Below are the calculated minimum direct gap, density and volume per atom of 9 crystals that contain fluorine. The calculations used AM05 as implemented in SIESTA. The mean atomic mass in the table comes from the formula of each crystal rather than from the calculations.

| crystal | minimum direct gap (eV) | mean atomic mass (u) | density (g/cm³) | volume per atom (Å³) |
|---|---|---|---|---|
| BaIF (P4/nmm) | 4.2 | 94 | 5.41 | 29.0 |
| HfSn3F10 (Pmmm) | 2.4 | 52 | 6.44 | 13.3 |
| InF3 (ReO3 type) | 3.8 | 43 | 3.90 | 18.3 |
| InF3 (R-3c) | 3.8 | 43 | 5.02 | 14.2 |
| HfGe3F10 (Pmmm) | 2.9 | 42 | 5.86 | 11.9 |
| SrF2 (fluorite) | 7.1 | 42 | 4.26 | 16.3 |
| SrZnF4 (Cmc2_1) | 5.0 | 38 | 4.54 | 14.0 |
| KF (rock salt) | 6.2 | 29 | 2.50 | 19.3 |
| MgF2 (rutile) | 6.7 | 21 | 3.03 | 11.4 |

Of all the entries, SrF2 reaches the largest minimum direct gap and HfSn3F10 the smallest, with 7.1 eV and 2.4 eV respectively. In most pairs of crystals, the one with the higher density has the smaller minimum direct gap. A departure from this pattern is seen for SrF2 and KF. Their densities are 4.26 g/cm³ and 2.50 g/cm³, so SrF2 has the higher density, but the minimum direct gaps are 7.1 eV and 6.2 eV, so the minimum direct gap of SrF2 is larger. Likewise, SrZnF4 has the higher density when set against InF3 (ReO3 type), at 4.54 g/cm³ versus 3.90 g/cm³, while its minimum direct gap, at 5.0 eV, is larger than the 3.8 eV of InF3 (ReO3 type).